### Results for films that contain titanium: work function, mean nearest-neighbour distance and surface energy

The following table contains 10 films that contain titanium. For each, the work function, mean nearest-neighbour distance and surface energy were computed with PBE in the unnamed code.

```
crystal          crystal structure    film  work function (eV)  mean nearest-neighbour distance (Å)  surface energy (J/m²)
MgTiTlAg(110)                F-43m   7.2 Å                 4.1                               2.8527                    0.8
TiSi(010)                     Cmmm  16.8 Å                 3.6                               2.6410                    1.2
Ti2SeS(100)                   Imm2   8.4 Å                 3.8                               2.4802                    1.3
TiCo6Ge6(10-11)             P6/mmm   3.8 Å                 4.6                               2.3169                    1.4
ZrTiC2(110)                 P4/mmm   6.8 Å                 4.0                               2.2026                    1.5
TiAl4W(010)                   Amm2   7.7 Å                 4.3                               2.6916                    1.7
Zr3TiN2(010)                  Amm2  11.5 Å                 3.4                               2.1771                    2.1
Ti2AlN(11-20)             P6_3/mmc   6.0 Å                 3.3                               2.1816                    2.2
TiNbRu2(110)                P4/mmm   8.6 Å                 4.4                               2.6316                    2.3
TiW2(010)                     Cmmm  13.5 Å                 4.5                               2.6962                    2.7
```

The highest surface energy in the table belongs to TiW2(010) (2.7 J/m²), the lowest to MgTiTlAg(110) (0.8 J/m²). No clear relation between the mean nearest-neighbour distance and the surface energy can be seen in this table. Although the mean nearest-neighbour distance is almost identical for TiAl4W(010) (2.6916 Å) and TiW2(010) (2.6962 Å), the surface energy is 1.7 J/m² for the former and 2.7 J/m² for the latter.